## Surface energy and mean nearest-neighbour distance for a set of films with (010) faces that contain oxygen

Using UPET with PET-OMat-S, surface energy and mean nearest-neighbour distance were computed for 8 films with (010) faces that contain oxygen, and these values make up the table below.

\begin{tabular}{lrrrr}
\hline
crystal & crystal structure & film & surface energy (J/m²) & mean nearest-neighbour distance (Å) \\
\hline
LiBeBO3(010) & P-1 & 7.9 Å & 1.21 & 1.4962 \\
Si2N2O(010) & Cmc2\_1 & 5.5 Å & 2.03 & 1.6413 \\
LiTaO3(010) & Cmcm & 3.8 Å & 2.81 & 1.9175 \\
MgCu2O3(010) & Pmmn & 14.3 Å & 1.27 & 1.9570 \\
VWO4(010) & Cmmm & 3.4 Å & 0.96 & 1.9884 \\
ScWO4(010) & Cmmm & 3.5 Å & 1.01 & 2.0347 \\
HfSnO4(010) & Cmmm & 13.6 Å & 1.10 & 2.0351 \\
Pb2O3(010) & P2\_1/c & 5.8 Å & 0.41 & 2.1501 \\
\hline
\end{tabular}

Of all entries, LiTaO3(010) shows the highest surface energy (2.81 J/m²), while Pb2O3(010) shows the lowest (0.41 J/m²). If the rows are compared pairwise, the one with the higher surface energy usually has the smaller mean nearest-neighbour distance. LiTaO3(010) runs against this trend. Its surface energy is higher than that of LiBeBO3(010) (2.81 J/m² against 1.21 J/m²), yet its mean nearest-neighbour distance is larger (1.9175 Å against 1.4962 Å).